The following band gaps of 9 crystals that contain oxygen were calculated with VASP 6.6.1 at the r2SCAN level. All crystal structures are those relaxed with PBEsol before the present runs. Values of mean atomic mass come from the chemical formula rather than from the calculations.

```
crystal              mean atomic mass (u)  band gap (eV)
ZrHf2TaO8 (Pmm2)                    63.10          0.000
Sc2AlBiO6 (R3)                      42.19          2.912
Ti2MnSnO6 (R3)                      36.54          1.405
TiAl2Bi3O9 (P4/mmm)                 58.18          0.000
La2CrSnO6 (P4/mmm)                  54.45          0.000
TiFe2BiO6 (C2/m)                    46.45          0.000
Ge3PbO8 (Immm)                      46.09          1.028
Sr2ScVO6 (I4/m)                     36.71          1.752
Mg2Sn3O5 (Imm2)                     48.47          1.555
```

As a rule, though not strictly, the band gap falls as the mean atomic mass rises in this table. The tendency does not hold for Sc2AlBiO6 and Ti2MnSnO6. With a higher mean atomic mass (42.19 u against 36.54 u), Sc2AlBiO6 still has a larger band gap (2.912 eV against 1.405 eV).